**A table of gap between filled and empty levels and maximum shift of a host atom for point defects in crystals that contain aluminium**

The table below lists the gap between filled and empty levels and maximum shift of a host atom of 11 point defects in crystals that contain aluminium. All values were calculated with PBEsol using the unnamed code.

| crystal | crystal structure | defect | gap between filled and empty levels (eV) | max. shift of a host atom (Å) |
|---|---|---|---|---|
| Al2In3As5 | R3m | Al vacancy (site 2 of 2), cell of 39 atoms | 0.00 | 2.11 |
| AlIn5Sb2P4 | P3m1 | Al-on-Sb antisite (site 2 of 2), cell of 36 atoms | 0.00 | 0.23 |
| Al2GaInN4 | P-42m | In vacancy, cell of 31 atoms | 0.46 | 0.05 |
| Na7Al3O8 | P-1 | Li interstitial, cell of 37 atoms | 0.00 | 1.43 |
| YScAlGaN4 | Pm | Y-on-Sc antisite, cell of 32 atoms | 1.71 | 0.14 |
| Al2InAsP2 | P3m1 | As-on-Al antisite (next to 3 As and 1 P), cell of 54 atoms | 0.25 | 0.14 |
| Al3InP4 | I-42m | In-on-Al antisite (site 1 of 2), cell of 32 atoms | 1.55 | 0.13 |
| AlGaIn2O6 | P-6m2 | Ga-on-In antisite, cell of 30 atoms | 1.70 | 0.13 |
| Al3B2AsP4 | R3m | B-on-Al antisite (site 3 of 3), cell of 40 atoms | 0.00 | 0.30 |
| Al6InSb7 | R3m | Sb vacancy (site 1 of 7), cell of 41 atoms | 0.00 | 0.85 |
| Al2InAs2P | P3m1 | P-on-As antisite (next to 4 Al), cell of 54 atoms | 1.38 | 0.07 |

If we take the 3 crystals that contain gallium, their mean gap between filled and empty levels is 1.29 eV. For the remaining crystals it is 0.40 eV. Crystals with a larger maximum shift of a host atom tend to have a smaller gap between filled and empty levels. An exception is the Y-on-Sc antisite in YScAlGaN4. Its maximum shift of a host atom (0.14 Å) is larger than that of the In vacancy in Al2GaInN4 (0.05 Å), while its gap between filled and empty levels (1.71 eV) is larger than that of the In vacancy in Al2GaInN4 (0.46 eV).